# Point defects in crystals that contain lithium: maximum atomic spin moment and gap between filled and empty levels

Below are the maximum atomic spin moment and gap between filled and empty levels of 6 point defects in crystals that contain lithium. All values come from PBEsol calculations run in VASP 6.6.1.

<table>
<tr><th>crystal</th><th>crystal structure</th><th>defect</th><th>max. spin moment of an atom (μB)</th><th>gap between filled and empty levels (eV)</th></tr>
<tr><td>Li2S</td><td>antifluorite</td><td>H interstitial, cell of 49 atoms</td><td>0.259</td><td>0.78</td></tr>
<tr><td>Li2NbSbO6</td><td>R3</td><td>Nb vacancy, cell of 39 atoms</td><td>0.546</td><td>0.20</td></tr>
<tr><td>Li2BrCl</td><td>Imma</td><td>S-doped, cell of 32 atoms</td><td>0.435</td><td>0.03</td></tr>
<tr><td>Li3SbS3</td><td>R-3</td><td>Zn-doped, cell of 28 atoms</td><td>0.131</td><td>0.00</td></tr>
<tr><td>Li12WMoN8</td><td>P-4m2</td><td>Li vacancy (site 1 of 4), cell of 43 atoms</td><td>0.100</td><td>0.00</td></tr>
<tr><td>LiAlO2</td><td>R-3m</td><td>7.69% Cd, +1% biaxial strain in the (0001) plane</td><td>0.129</td><td>0.00</td></tr>
</table>

Where the gap between filled and empty levels is larger, the maximum atomic spin moment is mostly larger too. Compare the H interstitial in Li2S and the Nb vacancy in Li2NbSbO6: the gap between filled and empty levels is 0.78 eV for the H interstitial in Li2S and 0.20 eV for the Nb vacancy in Li2NbSbO6, while the maximum atomic spin moment is 0.259 μB and 0.546 μB. So the crystal with the larger gap between filled and empty levels here has the smaller maximum atomic spin moment.